Point defects in crystals that contain sulfur: change in volume per atom and distance to the site's neighbours

Each row of the table is one of 7 point defects in crystals that contain sulfur, and the columns give the change in volume per atom and distance to the site's neighbours. These numbers were not measured but calculated, with rVV10 in Quantum ESPRESSO.

```
crystal   crystal structure                                                              defect  change in volume (%)  mean distance to neighbours (Å)
SiS2                   Ibam                                          Ge-doped, cell of 48 atoms                 0.349                            2.255
NbMoS4                P-6m2  Re-doped, +3% biaxial strain in the (0001) plane, cell of 24 atoms                -0.843                            2.439
GaInSeS               P-6m2                                          Cl-doped, cell of 32 atoms                 0.032                            2.614
WMoTe3S                P3m1                                          Hf-doped, cell of 24 atoms                 2.352                            2.721
MoS2               P6_3/mmc                                           K-doped, cell of 24 atoms                 5.346                            2.773
TaWSe2S2               P3m1                                           I-doped, cell of 24 atoms                 0.453                            2.806
Ge4Se3S                  Pm                                                            16.7% Cl                -1.323                            2.941
```

- The change in volume per atom spans a range from -1.323 % for Ge4Se3S with 16.7% Cl up to 5.346 % for K-doped MoS2. These are the smallest and largest values in the table.
- If we compare the distance to the site's neighbours with the change in volume per atom, no clear pattern appears. Knowing one of them here does not tell us much about the other.
- The 3 crystals that contain molybdenum have a mean change in volume per atom of 2.285 %, while the rest have a mean of -0.122 %.